Table of minimum optical phonon frequency, maximum zone-centre phonon frequency without LO shift and mean nearest-neighbour distance for crystals of space group F-43m

The table below gives the minimum optical phonon frequency, maximum zone-centre phonon frequency without LO shift and mean nearest-neighbour distance of 7 crystals of space group F-43m, all calculated with PBE in VASP 6.6.1.

| crystal | min. optical phonon at Γ (cm⁻¹) | max. phonon at Γ, no LO shift (cm⁻¹) | mean nearest-neighbour distance (Å) |
|---|---|---|---|
| SrCaHfTiO6 | −180 | 847.39 | 2.145 |
| RbSrLaWO6 | −156 | 830.61 | 2.210 |
| VMnAlCo | 227 | 366.94 | 2.483 |
| NiCu2Sn | 135 | 195.11 | 2.629 |
| CsRbHfCl6 | 19 | 317.77 | 2.747 |
| In2NiAg | 54 | 140.86 | 2.899 |
| Mg2TlCd | 72 | 171.08 | 3.171 |

As a rule, though not without exceptions, the crystals whose maximum zone-centre phonon frequency without LO shift is higher have the smaller mean nearest-neighbour distance. The tendency does not hold for CsRbHfCl6 and NiCu2Sn. With a maximum zone-centre phonon frequency without LO shift of 317.77 cm⁻¹, CsRbHfCl6 exceeds NiCu2Sn (195.11 cm⁻¹), while its mean nearest-neighbour distance of 2.747 Å is larger than the 2.629 Å of NiCu2Sn. The mean nearest-neighbour distance is largest for Mg2TlCd and smallest for SrCaHfTiO6, the two values being 3.171 Å and 2.145 Å. Where the table gives a phonon frequency with a minus sign, the frequency is imaginary, and the structure cannot be regarded as stable in this form.